# Point defects in crystals that contain phosphorus: maximum gap near the Fermi level and distance to the site's neighbours

The following table gives maximum gap near the Fermi level and distance to the site's neighbours for each of 14 point defects in crystals that contain phosphorus, as calculated at the PBE level in VASP 6.6.1.

| crystal | crystal structure | defect | max. gap near the Fermi level (eV) | mean distance to neighbours (Å) |
|---|---|---|---|---|
| AlInP2 | P-4m2 | Cd-doped, cell of 32 atoms | 1.4 | 2.5672 |
| Al3Ga4P7 | R3m | 25% Si | 0.3 | 2.3075 |
| GaAlP2 | P-4m2 | Cd-doped, cell of 32 atoms | 1.5 | 2.5271 |
| AlInSbP | R3m | Ge-doped, cell of 28 atoms | 0.2 | 2.5880 |
| Zn2PI | – | S-doped, sheet, cell of 36 atoms | 0.6 | 2.4482 |
| Al2Ga3P5 | R3m | S-doped, cell of 30 atoms | 1.5 | 2.4582 |
| In5AsP4 | I-4m2 | 10% Cd | 0.2 | 2.5875 |
| LiMgP | P-62m | 5.56% Te | 0.3 | 2.8788 |
| GaInP2 | R3m | S-doped, cell of 28 atoms | 0.4 | 2.5872 |
| AlGa3As2P2 | Pmm2 | 16.7% Cd | 0.8 | 2.5921 |
| Al2AsP | P-4m2 | Cd-doped, cell of 32 atoms | 1.1 | 2.5875 |
| Ga7AsP6 | Imm2 | Al-doped, cell of 28 atoms | 1.3 | 2.3857 |
| InP | zinc blende | Hg-doped, cell of 32 atoms | 0.3 | 2.5734 |
| K2PH4N | Pm | Rb-doped, cell of 32 atoms | 2.0 | 3.4085 |

No clear connection between the maximum gap near the Fermi level and the distance to the site's neighbours can be seen in these data. The distance to the site's neighbours ranges from 2.3075 Å for Al3Ga4P7 with 25% Si to 3.4085 Å for Rb-doped K2PH4N.